What the table holds is the bulk modulus, lattice parameter a and longitudinal speed of sound of 10 crystals of space group Pm-3m that contain nitrogen, and every value comes from a SevenNet-l3i5 calculation run in SevenNet 0.13.0.

```
crystal	bulk modulus (GPa)	a (Å)	longitudinal speed of sound (km/s)
VMn3N	153	3.70	6.3
Co4N	204	3.73	5.8
Cr3InN4	206	4.33	7.0
Hf3CrN4	239	4.47	5.5
Zr3InN4	240	4.65	7.1
Hf3InN4	276	4.59	5.8
Ti3InN4	280	4.38	8.4
Nb4CN3	290	4.46	7.2
Ti3NbN4	301	4.31	8.7
Fe4N	549	3.70	8.9
```

If we look down the bulk modulus column, Fe4N has the highest bulk modulus, 549 GPa, while VMn3N has the lowest bulk modulus, 153 GPa. Most of the time, the crystal with the higher longitudinal speed of sound is also the one with the higher bulk modulus. One exception is VMn3N against Hf3CrN4: VMn3N has the higher longitudinal speed of sound (6.3 km/s against 5.5 km/s), yet its bulk modulus is lower, 153 GPa against 239 GPa. For Ti3InN4 280 GPa, Zr3InN4 240 GPa, Hf3InN4 276 GPa, where one element steps down a group, the bulk modulus does not rise or fall consistently from one crystal to the next.